The table lists 16 crystals of three elements with their bulk modulus and longitudinal speed of sound. We calculate all values with PET-OMat-S in UPET.

| crystal | bulk modulus (GPa) | longitudinal speed of sound (km/s) |
|---|---|---|
| VWN2 (P6_3/mmc) | 362.2 | 7.77 |
| AlMoN2 (P-3m1) | 289.3 | 9.08 |
| FeNi2Ir3 (P3m1) | 269.8 | 5.16 |
| FeNiB8 (C2/m) | 231.3 | 9.46 |
| FeNi2Pt2 (Imm2) | 181.8 | 4.47 |
| AlCo2Pt (I4/mmm) | 166.3 | 4.69 |
| Ti3CdN (Pm-3m) | 147.7 | 6.27 |
| Ti3NiSi8 (Pm-3m) | 103.4 | 6.29 |
| AgPdSn (I4/mmm) | 91.4 | 3.67 |
| MgSn3O4 (Amm2) | 61.4 | 4.15 |
| LiGaGe (half-Heusler) | 47.6 | 4.41 |
| Si2GeSn5 (I-42m) | 43.8 | 4.08 |
| In3Sb2P (Imm2) | 43.5 | 3.74 |
| InSnBi (I4mm) | 42.6 | 2.46 |
| Li18Si5Ge3 (P3m1) | 37.4 | 6.06 |
| Mg4HgTe5 (I-4) | 33.1 | 3.25 |

The longitudinal speed of sound and the bulk modulus tend to rise together. A higher longitudinal speed of sound usually goes with a higher bulk modulus. An exception is Li18Si5Ge3 against AgPdSn. Its longitudinal speed of sound is higher (6.06 km/s against 3.67 km/s), yet its bulk modulus is lower (37.4 GPa against 91.4 GPa).